## Calculated minimum direct gap and electron affinity for a set of films with (001) faces

For 12 films with (001) faces, minimum direct gap and electron affinity were calculated with PBEsol in GPAW and are tabulated below.

| crystal | crystal structure | film | minimum direct gap (eV) | electron affinity (eV) |
|---|---|---|---|---|
| Sn(001) | diamond | 11.4 Å, H-capped | 0.5 | 4.233 |
| Si(001) | C2/m | 17.3 Å, H-capped | 0.9 | 4.159 |
| MgSn2O5(001) | Cmcm | 10.2 Å | 1.1 | 5.593 |
| BaZrS3(001) | Pnma | 6.9 Å | 1.6 | 4.403 |
| TiO2(001) | Pbcn | 4.9 Å | 2.5 | 4.479 |
| TaInO4(001) | – | 8 Å, O at the surface | 2.6 | 4.025 |
| BaH2(001) | Pnma | 7.8 Å | 2.7 | 1.155 |
| YTaO4(001) | P2_1 | 5.3 Å | 2.8 | 1.093 |
| ScInO3(001) | C2/m | 13.1 Å | 2.8 | 3.747 |
| Na2AgCl3(001) | – | 8 Å, Na at the surface | 3.5 | 2.720 |
| HfPbO3(001) | Pnma | 5.8 Å | 3.6 | 1.946 |
| MgO(001) | rock salt | 10.5 Å | 3.7 | 1.593 |

Electron affinity and minimum direct gap tend to move in opposite directions across the table. Compared with Si(001), TiO2(001) has a larger electron affinity, 4.479 eV against 4.159 eV, but a larger minimum direct gap, 2.5 eV against 0.9 eV. Among these crystals, MgO(001) shows the largest minimum direct gap and Sn(001) the smallest, with 3.7 eV and 0.5 eV.